The table below lists mean nearest-neighbour distance, elastic constant C13 and minimum optical phonon frequency for 9 crystals that contain magnesium, calculated with MACE-MPA-0 in MACE 0.3.16.

| crystal | structure | mean nearest-neighbour distance (Å) | C13 (GPa) | min. optical phonon at Γ (cm⁻¹) |
|---|---|---|---|---|
| LiMgPt4 | P-6 | 2.753 | 95 | 63.74 |
| CaMg4Ta | P-6m2 | 2.899 | 22 | 32.69 |
| Mg4PbAs2P2 | P4/mmm | 2.617 | 31 | -75.52 |
| Mg2GaIn3O8 | R-3m | 2.062 | 81 | 78.12 |
| MgGeSn2O6 | R3 | 2.107 | 83 | 60.76 |
| MgGa2P2 | R-3m | 2.492 | 40 | 72.07 |
| Mg3Si2GeAs6 | P31m | 2.426 | 29 | 55.29 |
| Mg4PbSb2P2 | P4/mmm | 2.691 | 33 | -42.10 |
| Mg2InAgS4 | I-42m | 2.491 | 47 | 56.82 |

Minimum optical phonon frequency is highest for Mg2GaIn3O8 (78.12 cm⁻¹) and lowest for Mg4PbAs2P2 (-75.52 cm⁻¹). Elastic constant C13 generally follows minimum optical phonon frequency: crystals whose minimum optical phonon frequency is higher mostly have a higher elastic constant C13. CaMg4Ta and Mg4PbAs2P2 run against this tendency. CaMg4Ta has the higher minimum optical phonon frequency, 32.69 cm⁻¹ against -75.52 cm⁻¹, yet its elastic constant C13 is lower: 22 GPa against 31 GPa. Another exception: Mg2GaIn3O8 has a higher minimum optical phonon frequency than LiMgPt4 (78.12 cm⁻¹ versus 63.74 cm⁻¹), while its elastic constant C13 is lower (81 GPa versus 95 GPa). Averaged over the 3 crystals that contain phosphorus, minimum optical phonon frequency is -15.18 cm⁻¹. Over the other crystals it is 57.90 cm⁻¹. Negative entries in the phonon table denote imaginary frequencies. Their presence shows that the structure is not stable in this form.